Calculations with rSCAN in GPAW 26.7.0 gave the band gaps of 6 crystals that contain sulfur. The table below shows the results. The geometries come from an earlier relaxation with rev-vdW-DF2. The column for mean atomic mass is taken from the formula of each crystal. It is not a calculated result.

```json
[
  {"crystal": "ZrReTe2S2 (P-6m2)", "band gap (eV)": 0.000, "mean atomic mass (u)": 99.46},
  {"crystal": "W3MoSe6S2 (P3m1)", "band gap (eV)": 0.539, "mean atomic mass (u)": 98.78},
  {"crystal": "PbSnS2 (Pmc2_1)", "band gap (eV)": 1.038, "mean atomic mass (u)": 97.51},
  {"crystal": "TaMoSe3S (P3m1)", "band gap (eV)": 0.000, "mean atomic mass (u)": 90.98},
  {"crystal": "CdS (rock salt)", "band gap (eV)": 0.715, "mean atomic mass (u)": 72.23},
  {"crystal": "TiMoSe2S2 (P3m1)", "band gap (eV)": 0.000, "mean atomic mass (u)": 60.98}
]
```

Knowing the band gap of a crystal in this table says little about its mean atomic mass. The table holds 3 crystals that contain selenium. The mean band gap is 0.180 eV for these and 0.584 eV for the rest.